**The ionisation energy and band gap of single layers**

We calculated the ionisation energy and band gap of 16 single layers. The method was PBEsol+D3(BJ), and the program was GPAW. The results fill the table below. The structures themselves were not relaxed here. That was done before, with PBE+D3(BJ).

| crystal | ionisation energy (eV) | band gap (eV) |
|---|---|---|
| Sb2Te2O | 4.5 | 0.9 |
| Sb2Te3 | 4.8 | 0.8 |
| CaBiS2F | 5.0 | 0.7 |
| BiSb3Te6 | 5.1 | 0.8 |
| Sb4Se3S3 | 5.6 | 0.5 |
| Bi2Se2S | 5.8 | 1.0 |
| BiSbS3 | 6.0 | 0.7 |
| Sb2S3 | 6.0 | 1.3 |
| SnSeS | 6.0 | 0.9 |
| MgHgI4 | 6.2 | 2.0 |
| CdI2 | 6.2 | 2.6 |
| GaTeCl | 6.3 | 2.4 |
| SbPO4 | 6.4 | 4.3 |
| Cd3HgBr3Cl5 | 7.4 | 2.7 |
| BiClO | 7.4 | 2.7 |
| CaCdCl4 | 8.1 | 4.0 |

CaCdCl4 has the highest ionisation energy in the table, at 8.1 eV. Sb2Te2O has the lowest, at 4.5 eV. There is a clear trend. A higher ionisation energy tends to come with a larger band gap. A few crystals may break it. Not every crystal fits. Sb4Se3S3 has a higher ionisation energy than Sb2Te2O, 5.6 eV against 4.5 eV. Yet its band gap is smaller, 0.5 eV against 0.9 eV. Group the crystals by whether they contain chlorine. The 4 that do have a mean ionisation energy of 7.3 eV. The others have 5.6 eV. Compare GaTeCl and SbPO4. Their ionisation energy barely differs: 6.3 eV against 6.4 eV. Their band gap does: 2.4 eV against 4.3 eV.